## Lithium vacancies compared by maximum shift of a host atom and outward shift of the neighbours

UPET calculations at the PET-OMat-S+D3(BJ) level gave the maximum shift of a host atom and outward shift of the neighbours of the 9 lithium vacancies listed here.

```
crystal      crystal structure                                                                 defect  max. shift of a host atom (Å)  mean outward shift of neighbours (Å)
Li4ZnCd3As4              P-43m                             Li vacancy (4-fold site), cell of 23 atoms                            0.1                                 0.002
Li7NbO6                     R3                             Li vacancy (site 2 of 3), cell of 27 atoms                            0.3                                 0.131
Li3AlGa2O6                C2/m                             Li vacancy (site 2 of 2), cell of 35 atoms                            0.1                                 0.057
LiHgP                      R3m    Li vacancy, +3% biaxial strain in the (111) plane, cell of 23 atoms                            0.1                                 0.025
LiC                       Immm  Li vacancy, −1.2% biaxial strain in the (001) plane, cell of 31 atoms                            0.2                                 0.080
LiO                      P-62m                             Li vacancy (site 1 of 2), cell of 35 atoms                            0.2                                 0.036
Li2AlFeO4               Pmn2_1                                           Li vacancy, cell of 31 atoms                            0.2                                 0.144
SrLiTiH6                 F-43m                                           Li vacancy, cell of 35 atoms                            0.2                                 0.043
Li2O              antifluorite                                           Li vacancy, cell of 23 atoms                            0.2                                 0.072
```

The outward shift of the neighbours is largest for the Li vacancy in Li2AlFeO4 (0.144 Å) and smallest for the Li vacancy in Li4ZnCd3As4 (0.002 Å). The outward shift of the neighbours tends to be larger where the maximum shift of a host atom is larger. The Li vacancy in LiO runs against this: its maximum shift of a host atom is larger than that of the Li vacancy in Li3AlGa2O6 (0.2 Å against 0.1 Å), but its outward shift of the neighbours is smaller (0.036 Å against 0.057 Å).